We report here the mean nearest-neighbour distance and surface energy of 8 films that contain cadmium, each calculated with PET-MAD-S 1.6 in UPET.

| crystal | crystal structure | film | mean nearest-neighbour distance (Å) | surface energy (J/m²) |
|---|---|---|---|---|
| LiCdSn(11-20) | P6_3/mmc | 4.8 Å | 2.8921 | 0.530 |
| CdPbTeSe(11-20) | R3m | 4.4 Å | 2.7216 | 0.160 |
| Mg4CdSe5(11-20) | R3m | 8.5 Å | 2.5305 | 0.504 |
| CdCuGe(010) | Ima2 | 9.5 Å | 2.5293 | 0.930 |
| CdPbS2(100) | Pmn2_1 | 5.8 Å | 2.5219 | 0.669 |
| MgCd2S3(100) | Pmn2_1 | 8.2 Å | 2.4379 | 0.521 |
| Zn3CdS4(010) | Amm2 | 4.7 Å | 2.2904 | 1.601 |
| MgZn2CdO4(010) | Amm2 | 4.0 Å | 1.9360 | 2.910 |

Across the table, surface energy and mean nearest-neighbour distance broadly move in opposite directions. For LiCdSn(11-20) and Mg4CdSe5(11-20), the trend does not hold: the surface energy is 0.530 J/m² for LiCdSn(11-20) and 0.504 J/m² for Mg4CdSe5(11-20), whereas the mean nearest-neighbour distance is 2.8921 Å and 2.5305 Å, respectively, so the mean nearest-neighbour distance of LiCdSn(11-20) is larger. Of all entries, LiCdSn(11-20) has the largest mean nearest-neighbour distance (2.8921 Å) and MgZn2CdO4(010) the smallest (1.9360 Å).